# Crystals of space group Cm compared by minimum direct gap and mean nearest-neighbour distance

Each row is one of 13 crystals of space group Cm, with its calculated minimum direct gap and mean nearest-neighbour distance. The method was r2SCAN+rVV10, and the program was VASP.

| crystal | minimum direct gap (eV) | mean nearest-neighbour distance (Å) |
|---|---|---|
| Ge3Sn5O8 | 1.99 | 2.05 |
| Sn8TeO7 | 1.48 | 2.17 |
| CdSn5O6 | 1.47 | 2.17 |
| AlInP2 | 1.96 | 2.40 |
| GaInSe2 | 1.70 | 2.52 |
| MoSn2Se3S3 | 0.16 | 2.52 |
| Mo2Te3S | 1.08 | 2.57 |
| ZnPb3Se2S2 | 1.66 | 2.57 |
| W3Te5S | 1.12 | 2.58 |
| ZrSn2Se3S3 | 0.99 | 2.60 |
| W4Te7Se | 0.98 | 2.68 |
| HgPbSe2 | 1.11 | 2.68 |
| Sb4Te3S3 | 0.81 | 2.75 |

At the top for mean nearest-neighbour distance stands Sb4Te3S3, with 2.75 Å. At the bottom stands Ge3Sn5O8, with 2.05 Å. Where the minimum direct gap is larger, the mean nearest-neighbour distance is mostly smaller. Exceptions exist. Take HgPbSe2: its minimum direct gap, 1.11 eV, is larger than that of MoSn2Se3S3, 0.16 eV. Yet its mean nearest-neighbour distance, 2.68 Å, is larger than that of MoSn2Se3S3, 2.52 Å.